## The density of states near the Fermi level and degree of spin polarisation near the Fermi level of crystals that contain cobalt

In this section we turn to 12 crystals that contain cobalt, whose density of states near the Fermi level and degree of spin polarisation near the Fermi level were calculated with LDA using SIESTA and are set out in the table below. Before these calculations were made, the structures had been relaxed with a different method, PBE. The column of mean atomic masses is derived from the formulae and does not depend on the calculations.

```
crystal     structure  DOS within 0.2 eV of the Fermi level (states/eV per atom)  mean atomic mass (u)  degree of spin polarisation (%)
MnCo2RuPb2      P-3m1                                                      0.585                   115                               33
Mn2CoSn         F-43m                                                      1.526                    72                               52
Fe2Co3Ni         P3m1                                                      1.229                    58                               59
CoNi2Cu          P4mm                                                      1.131                    60                               65
CoAgPdPt         Pmmm                                                      1.593                   117                               75
CoNiB            Fmmm                                                      0.860                    43                               13
Fe2CoNi          Imm2                                                      1.106                    57                               37
FeCo3Ni3Pd       P4mm                                                      1.216                    64                               69
FeCo2Ni          C2/m                                                      1.118                    58                               69
CoMo             R-3m                                                      1.262                    77                                0
CoRh           P4/mmm                                                      1.323                    81                               24
Mn3CoNi4         Cmmm                                                      1.132                    57                               15
```

Among these crystals the degree of spin polarisation near the Fermi level is highest for CoAgPdPt, at 75 %, and lowest for CoMo, at 0 %. In this table the degree of spin polarisation near the Fermi level does not follow the density of states near the Fermi level in any evident manner. Although the density of states near the Fermi level of CoNi2Cu (1.131 states/eV per atom) is close to that of Mn3CoNi4 (1.132 states/eV per atom), the two are clearly apart in degree of spin polarisation near the Fermi level, with 65 % against 15 %.